For 16 crystals of the CsCl type, the density of states near the Fermi level and Fermi velocity were calculated with PW91, using FLEUR MaX-R8.1, and the results are collected in the following table. The crystal structures had been relaxed with PBE before these calculations were made. It should be kept in mind that the mean atomic mass depends only on the formula and is not a computed result.

```
crystal  DOS within 0.2 eV of the Fermi level (states/eV per atom)  mean Fermi velocity (×10⁵ m/s)  mean atomic mass (u)
InPd                                                          0.39                           9.386                 110.6
AlNi                                                          0.42                           6.946                  42.8
BaHg                                                          0.75                           6.260                 169.0
BaZn                                                          0.79                           5.949                 101.4
BaCd                                                          0.77                           5.908                 124.9
AlRu                                                          0.82                           5.395                  64.0
ScRu                                                          0.94                           5.065                  73.0
HfNb                                                          1.97                           4.160                 135.7
BeNi                                                          0.48                           4.152                  33.9
LaZn                                                          1.07                           4.037                 102.1
TiCo                                                          0.93                           3.410                  53.4
NiMo                                                          1.60                           3.263                  77.3
MnNi                                                          0.77                           3.223                  56.8
TiAg                                                          0.91                           3.029                  77.9
TaRu                                                          1.56                           3.022                 141.0
FeNi                                                          1.55                           2.507                  57.3
```

- Crystals with a higher density of states near the Fermi level are generally found to have a lower Fermi velocity, although the trend is not followed in every case.
- An exception to this is found in HfNb and TiAg. The density of states near the Fermi level of HfNb is higher (1.97 states/eV per atom against 0.91 states/eV per atom), yet its Fermi velocity is higher, at 4.160 ×10⁵ m/s compared with 3.029 ×10⁵ m/s.
- Another case of this kind is found when ScRu is compared with MnNi. The higher density of states near the Fermi level belongs to ScRu (0.94 states/eV per atom versus 0.77 states/eV per atom), but a Fermi velocity of 5.065 ×10⁵ m/s is obtained for it, which is higher than the 3.223 ×10⁵ m/s of MnNi.
- Along BaZn 0.79 states/eV per atom, BaCd 0.77 states/eV per atom, BaHg 0.75 states/eV per atom, where one element moves down its group while the rest is kept fixed, the density of states near the Fermi level decreases steadily.